Net spin moment per atom and formation energy of crystals of space group P4/mmm

The table lists the net spin moment per atom and formation energy of 13 crystals of space group P4/mmm. All values were calculated with PBE in VASP 6.6.1.

```
crystal,net moment per atom (μB),formation energy (eV/atom)
MnRu3,0.000,0.05
CaMnGa3,0.193,-0.25
VGa4Co2Ni13,0.218,-0.26
Zn2CrFe,0.000,0.15
Y5Mn4Rh11B4,0.459,-0.52
SrEuSe2,1.749,-2.04
LiAl3Ni12,0.240,-0.32
NbIn3Ni12,0.075,-0.13
Cd3Ni2Ru2B2,0.000,0.04
Ni7Cu19Ag2,0.000,0.05
FeNi9Pt2,0.793,-0.07
HfGa3Ni12,0.131,-0.35
SrEuS2,1.748,-2.14
```

A trend links the two properties. When the formation energy is higher, the net spin moment per atom is usually smaller. An exception is FeNi9Pt2. Its formation energy of -0.07 eV/atom is higher than the -0.35 eV/atom of HfGa3Ni12. Its net spin moment per atom of 0.793 μB is larger than the 0.131 μB of HfGa3Ni12.

The results do not establish that all these crystals can be prepared. A number of them are known only in theory.